For 10 crystals of two elements, the density, Fermi velocity and density of states near the Fermi level were calculated with PBEsol using the unnamed code. The values are given below. The mean atomic mass in the table is not a result of the calculations but follows directly from the formula.

```
crystal             mean atomic mass (u)  density (g/cm³)  mean Fermi velocity (×10⁵ m/s)  DOS within 0.2 eV of the Fermi level (states/eV per atom)
Be3Ni (Cu3Au type)                  21.4            4.279                             8.3                                                       0.32
ZnSe (rock salt)                    72.2            6.550                             4.9                                                       0.35
GeC (rock salt)                     42.3            6.886                             7.0                                                       0.42
AgPt (Pmmn)                        151.5           15.948                             7.2                                                       0.43
ScCu3 (I4/mmm)                      58.9            7.183                             5.0                                                       0.45
Ti2Cu (I4/mmm)                      53.1            5.941                             3.2                                                       0.60
Zr3Si (Cu3Au type)                  75.4            6.496                             3.6                                                       1.03
ZrCu (R-3m)                         77.4            7.393                             4.0                                                       1.07
PdPt3 (Cu3Au type)                 172.9           19.304                             3.1                                                       1.76
Ti3W (P4/mmm)                       81.9            8.396                             3.0                                                       1.76
```

Density of states near the Fermi level and Fermi velocity run roughly against each other: the crystals with a higher density of states near the Fermi level mostly have a lower Fermi velocity. Exceptions exist, such as AgPt compared with ZnSe. The density of states near the Fermi level of AgPt (0.43 states/eV per atom) is higher than that of ZnSe (0.35 states/eV per atom), but its Fermi velocity (7.2 ×10⁵ m/s) is higher than 4.9 ×10⁵ m/s. This is also observed for ZrCu and Ti2Cu. Here, ZrCu is found to have the higher density of states near the Fermi level of the two (1.07 states/eV per atom, against 0.60 states/eV per atom for Ti2Cu), but a Fermi velocity of 4.0 ×10⁵ m/s, which is higher than the 3.2 ×10⁵ m/s of Ti2Cu.